A table of crystals that contain nitrogen with their volume per atom, density and formation energy

The table covers 12 crystals that contain nitrogen. Its columns give the volume per atom, density and formation energy, computed with PET-OMat-S in UPET. Mean atomic mass comes from the chemical formula alone. No calculation was needed for it.

```json
[
  {"crystal": "TiNbCN (R3m)", "volume per atom (Å³)": 10.6, "density (g/cm³)": 6.525, "mean atomic mass (u)": 41.70, "formation energy (eV/atom)": -1.07},
  {"crystal": "GaB3P2N2 (Amm2)", "volume per atom (Å³)": 10.6, "density (g/cm³)": 3.749, "mean atomic mass (u)": 24.01, "formation energy (eV/atom)": -0.06},
  {"crystal": "Hf3V2N5 (Immm)", "volume per atom (Å³)": 10.7, "density (g/cm³)": 10.983, "mean atomic mass (u)": 70.74, "formation energy (eV/atom)": -1.47},
  {"crystal": "AlGa2N3 (Cm)", "volume per atom (Å³)": 11.4, "density (g/cm³)": 5.072, "mean atomic mass (u)": 34.74, "formation energy (eV/atom)": -0.82},
  {"crystal": "Nb2CN (Imm2)", "volume per atom (Å³)": 11.4, "density (g/cm³)": 7.692, "mean atomic mass (u)": 52.96, "formation energy (eV/atom)": -0.71},
  {"crystal": "YSc4N5 (Immm)", "volume per atom (Å³)": 12.2, "density (g/cm³)": 4.614, "mean atomic mass (u)": 33.88, "formation energy (eV/atom)": -1.90},
  {"crystal": "Zr2CN (P-3m1)", "volume per atom (Å³)": 12.6, "density (g/cm³)": 6.861, "mean atomic mass (u)": 52.12, "formation energy (eV/atom)": -1.25},
  {"crystal": "Sc2Al2GaInN6 (Cm)", "volume per atom (Å³)": 12.9, "density (g/cm³)": 4.408, "mean atomic mass (u)": 34.37, "formation energy (eV/atom)": -1.06},
  {"crystal": "Y2AlGaN4 (I-4)", "volume per atom (Å³)": 13.3, "density (g/cm³)": 5.142, "mean atomic mass (u)": 41.32, "formation energy (eV/atom)": -1.15},
  {"crystal": "YAlN2 (C2)", "volume per atom (Å³)": 14.1, "density (g/cm³)": 4.228, "mean atomic mass (u)": 35.98, "formation energy (eV/atom)": -1.36},
  {"crystal": "AlIn3SbN3 (Pm)", "volume per atom (Å³)": 17.8, "density (g/cm³)": 6.232, "mean atomic mass (u)": 66.90, "formation energy (eV/atom)": -0.13},
  {"crystal": "Sn2NCl (P-4m2)", "volume per atom (Å³)": 22.2, "density (g/cm³)": 5.366, "mean atomic mass (u)": 71.72, "formation energy (eV/atom)": -0.12}
]
```

Here density and mean atomic mass mostly rise together. A higher density usually comes with a higher mean atomic mass. Nb2CN is an exception. Its density is higher than that of Sn2NCl (7.692 g/cm³ against 5.366 g/cm³). Yet its mean atomic mass is lower: 52.96 u against 71.72 u. Sn2NCl is the less dense crystal, though its atoms are heavier. That comes down to volume. Each atom occupies 22.2 Å³ in Sn2NCl and 11.4 Å³ in Nb2CN. Mass divided by volume per atom gives the density. Another counter-example is YSc4N5 compared with YAlN2. The higher density belongs to YSc4N5, with 4.614 g/cm³ against 4.228 g/cm³. Even so, YSc4N5 has a mean atomic mass of 33.88 u, which is lower than the 35.98 u of YAlN2. Compare YAlN2 with YSc4N5. The first has heavier atoms but the lower density. The whole reason is the room they take up: 14.1 Å³ per atom, against 12.2 Å³. Density is mean atomic mass over volume per atom. Hf3V2N5 has the highest density in the table, at 10.983 g/cm³. GaB3P2N2 has the lowest density, at 3.749 g/cm³. Split the table in two. The 4 crystals that contain gallium have a mean density of 4.593 g/cm³. The others have a mean of 6.563 g/cm³.